**Calculated distance to the site's neighbours, maximum gap near the Fermi level and change in volume per atom of point defects in crystals that contain nitrogen**

The table lists the distance to the site's neighbours, maximum gap near the Fermi level and change in volume per atom of 7 point defects in crystals that contain nitrogen, calculated with PBE in VASP.

\begin{tabular}{lrrrrr}
\hline
crystal & crystal structure & defect & mean distance to neighbours (Å) & max. gap near the Fermi level (eV) & change in volume (\%) \\
\hline
Al3InN4 & P3m1 & 8.33\% Si & 1.817 & 0.8 & 0.1 \\
GaAl3N4 & P3m1 & 25\% Si & 1.866 & 2.0 & -0.4 \\
Al2GaN3 & P6\_3mc & 4.17\% O & 1.998 & 2.3 & 0.8 \\
B2PN & P-4m2 & Si-doped, cell of 32 atoms & 2.021 & 0.4 & 4.2 \\
AlGa5N6 & Cm & 20\% Zn & 2.026 & 1.8 & 0.8 \\
ScAl4InN6 & Cm & 8.33\% Cd & 2.212 & 2.1 & 2.7 \\
AlN & rock salt & S-doped, cell of 54 atoms & 2.237 & 3.6 & 3.8 \\
\hline
\end{tabular}

The largest change in volume per atom in the table belongs to Si-doped B2PN (4.2 %), the smallest to GaAl3N4 with 25% Si (-0.4 %). There is a general tendency for the distance to the site's neighbours to be larger in crystals where the change in volume per atom is larger.

Si-doped B2PN goes against this tendency. Its change in volume per atom is larger than that of ScAl4InN6 with 8.33% Cd (4.2 % against 2.7 %), yet its distance to the site's neighbours is smaller (2.021 Å against 2.212 Å). Among the 3 crystals that contain gallium, the change in volume per atom averages 0.4 %. The other crystals average 2.7 %.